The table below lists the Young's modulus and bulk modulus of 8 crystals that contain iridium, calculated with SevenNet-0 in SevenNet 0.13.0.

| crystal | structure | Young's modulus (GPa) | bulk modulus (GPa) |
|---|---|---|---|
| HfTiIr6 | Fm-3m | 172.1 | 280 |
| TaIrO4 | Pmn2_1 | 146.9 | 206 |
| TiIr3O8 | Cmmm | 183.9 | 246 |
| SrCaIr3O8 | R3m | 73.6 | 100 |
| CoPtIr2Si4 | Pm | 130.6 | 171 |
| Ti2IrRuO8 | Cmm2 | 177.6 | 222 |
| PtIrSiGe | Pm | 77.9 | 140 |
| AlIr | CsCl type | 86.4 | 237 |

As a rule, though not without exception, a crystal with a higher bulk modulus also has a higher Young's modulus. The trend does not hold for every pair. AlIr has the higher bulk modulus (237 GPa against 206 GPa), yet its Young's modulus is lower than that of TaIrO4 (86.4 GPa against 146.9 GPa). The bulk modulus ranges from 100 GPa for SrCaIr3O8 to 280 GPa for HfTiIr6. The mean bulk modulus is 249 GPa over the 3 crystals that contain titanium and 171 GPa over the rest.